Table of band gaps for crystals that contain arsenic

The table below gives the band gaps of 6 crystals that contain arsenic, calculated with PBEsol in GPAW 26.7.0. Before these calculations, the structures were relaxed with LDA. The mean atomic mass follows from the formula alone and was not calculated.

```
crystal,structure,mean atomic mass (u),band gap (eV)
InPd2As,Pmn2_1,101,0.00
AlInSbAs,P3m1,85,0.00
Ga3InAs4,P-4m2,78,0.31
Zn2AsBr,P3m1,71,0.00
Ga3AlAs4,P-4m2,67,0.96
K2SnAs2S6,P-3,49,1.33
```

Averaged over the 3 crystals that contain indium, the band gap is 0.10 eV. For the remaining crystals it is 0.76 eV. There is a general tendency for the mean atomic mass to be lower where the band gap is larger. An exception can be seen in Ga3InAs4, whose band gap (0.31 eV) is larger than that of Zn2AsBr (0.00 eV), while its mean atomic mass (78 u) is higher than that of Zn2AsBr (71 u).